# Calculated Poisson's ratio, Young's modulus and volume per atom for crystals that contain gallium

Below are Poisson's ratio, Young's modulus and volume per atom for 10 crystals that contain gallium. Every value comes from PBEsol calculations done in the unnamed plane-wave code.

```
crystal,Poisson's ratio,Young's modulus (GPa),volume per atom (Å³)
Ga3InO6 (Cm),0.218,126,11.64
Ga2AsP (P3m1),0.242,119,21.33
Ga2InP3 (P6_3mc),0.264,108,21.81
Al2GaIn2P5 (R3m),0.279,102,22.29
Li3AlGa2O6 (P-31m),0.298,159,8.79
GaCdSbSe (R3m),0.302,61,28.32
AlGa3Cd4As4S4 (R3m),0.305,76,23.56
GaInAsN (Pmc2_1),0.311,109,18.55
AlGaAu (half-Heusler),0.375,78,18.20
GaCuAg (P3m1),0.387,77,14.70
```

The largest volume per atom in the table belongs to GaCdSbSe (28.32 Å³), the smallest volume per atom to Li3AlGa2O6 (8.79 Å³). Sorting by Young's modulus roughly reverses the order by volume per atom, with a higher Young's modulus usually meaning a smaller volume per atom. Compared with GaCuAg, Ga2AsP has a higher Young's modulus, 119 GPa against 77 GPa, and nevertheless a larger volume per atom, 21.33 Å³ against 14.70 Å³. Also off the trend are Ga2InP3 and AlGaAu. The Young's modulus of Ga2InP3 is higher (108 GPa against 78 GPa), while its volume per atom is larger than that of AlGaAu (21.81 Å³ against 18.20 Å³). AlGa3Cd4As4S4 and GaCuAg have nearly the same Young's modulus (76 GPa and 77 GPa), but their volume per atom differs clearly: 23.56 Å³ against 14.70 Å³.